**Mean nearest-neighbour distance and surface energy for films that contain silicon**

Using MACE 0.3.16 with MACE-MPA-0, we calculated the mean nearest-neighbour distance and surface energy of 10 films that contain silicon, and the results are collected in the table.

```
crystal        crystal structure    film  mean nearest-neighbour distance (Å)  surface energy (J/m²)
HfVNiSi2(100)              I-4m2   7.5 Å                                2.425                   2.01
CrCoSi2(100)                P2_1  13.7 Å                                2.285                   2.39
MoSiC2(11-20)             P6_3mc   4.6 Å                                1.873                   2.12
NiIrSi2(010)              Pmc2_1   6.0 Å                                2.301                   2.39
Pd2SiGe(100)              Pmn2_1   3.5 Å                                2.340                   0.93
HfSi(100)                   Pnma  13.6 Å                                2.544                   2.28
SiGeC(010)                  Imm2   5.1 Å                                1.993                   1.32
ZrTiSi4(110)                F222   6.4 Å                                2.539                   1.93
CoPdSi2(100)                P2_1   4.6 Å                                2.380                   1.04
CoPtSi2(100)              Pmn2_1   6.8 Å                                2.280                   1.86
```

HfSi(100) has the largest mean nearest-neighbour distance in the table, at 2.544 Å, and MoSiC2(11-20) the smallest, at 1.873 Å. Here, mean nearest-neighbour distance and surface energy show no consistent connection.